Band gap, effective hole mass and effective electron mass, calculated for crystals that contain magnesium

Using vdW-DF-cx in VASP, the band gap, effective hole mass and effective electron mass were calculated for 6 crystals that contain magnesium, and the results are tabulated below. The crystal structures had been relaxed beforehand with PBE.

```
crystal         band gap (eV)  hole mass (mₑ)  electron mass (mₑ)
Mg2Zn3O5 (R3m)            1.3             0.8               0.223
MgZnO2 (Cm)               1.9             0.9               0.263
MgGeO2 (C2/m)             2.4             1.5               0.761
Mg2GeSnO6 (R3)            3.0             2.0               0.306
Mg2TiGeO6 (R3)            3.1             1.6               1.348
Mg2SiGeO6 (R3)            4.5             2.2               0.401
```

Mg2SiGeO6 has the largest effective hole mass (2.2 mₑ), while Mg2Zn3O5 has the smallest effective hole mass (0.8 mₑ). On the whole, the effective hole mass rises with the band gap. Compare Mg2TiGeO6 with Mg2GeSnO6: the band gap is 3.1 eV against 3.0 eV, so larger for Mg2TiGeO6, while the effective hole mass of Mg2TiGeO6 is smaller, 1.6 mₑ against 2.0 mₑ.